Calculations with PBE+D3(BJ) in GPAW gave the change in volume per atom, distance to the site's neighbours and substitution energy shown here. The set covers 9 tantalum-doped crystals.

\begin{tabular}{lrrrrr}
\hline
crystal & crystal structure & defect & change in volume (\%) & mean distance to neighbours (Å) & substitution energy (eV) \\
\hline
NbWTe2Se2 & P-6m2 & Ta-doped, cell of 24 atoms & 1.053 & 2.77 & -0.595 \\
ReW2MoS8 & Pmm2 & Ta-doped, cell of 24 atoms & 0.884 & 2.44 & -2.167 \\
WMoSeS3 & P3m1 & Ta-doped, cell of 36 atoms & 0.467 & 2.49 & -0.543 \\
NbS2 & P6\_3/mmc & Ta-doped, cell of 24 atoms & 0.270 & 2.46 & -0.023 \\
Nb4TeSe7 & P3m1 & Ta-doped, cell of 36 atoms & 0.110 & 2.59 & 0.146 \\
W3SeS5 & Cm & Ta-doped, cell of 27 atoms & -0.032 & 2.46 & -0.774 \\
GeSnSe3S & P3m1 & Ta-doped, −1.6\% biaxial strain in the (0001) plane, cell of 24 atoms & -0.475 & 2.53 & -1.268 \\
ZrCl3 & P6\_3/mcm & Ta-doped, cell of 24 atoms & -1.500 & 2.48 & 3.006 \\
HfVS4 & P-3m1 & Ta-doped, cell of 24 atoms & -2.204 & 2.46 & 1.302 \\
\hline
\end{tabular}

Sorting by change in volume per atom does not sort the distance to the site's neighbours in any clear way. The distance to the site's neighbours is largest for Ta-doped NbWTe2Se2 and smallest for Ta-doped ReW2MoS8. The two values are 2.77 Å and 2.44 Å. The 6 crystals that contain sulfur have a mean distance to the site's neighbours of 2.47 Å. The rest average 2.61 Å.

Defect energies here are for neutral defects. Atoms are exchanged with the pure elements.